**Computed mean nearest-neighbour distance and in-plane Young's modulus for sheets that contain titanium**

Below are the mean nearest-neighbour distance and in-plane Young's modulus of 7 sheets that contain titanium. All values come from calculations with PET-OMAD-S in UPET.

| crystal | mean nearest-neighbour distance (Å) | in-plane Young's modulus (N/m) |
|---|---|---|
| Ti3SeS5 | 2.404 | 66 |
| TiMoTe4 | 2.723 | 45 |
| ZrTiSnSe6 | 2.590 | 47 |
| TiGeO3 | 1.944 | 116 |
| TiSe2 | 2.534 | 54 |
| MgTiO3 | 1.908 | 101 |
| TiS2 | 2.403 | 70 |

At 2.723 Å, the mean nearest-neighbour distance of TiMoTe4 is the largest in the set. That of MgTiO3, 1.908 Å, is the smallest. In general, a larger mean nearest-neighbour distance goes with a lower in-plane Young's modulus in this table. With a mean nearest-neighbour distance of 1.944 Å, TiGeO3 exceeds MgTiO3 (1.908 Å) in this respect, yet the in-plane Young's modulus of TiGeO3, 116 N/m, is higher than that of MgTiO3, 101 N/m.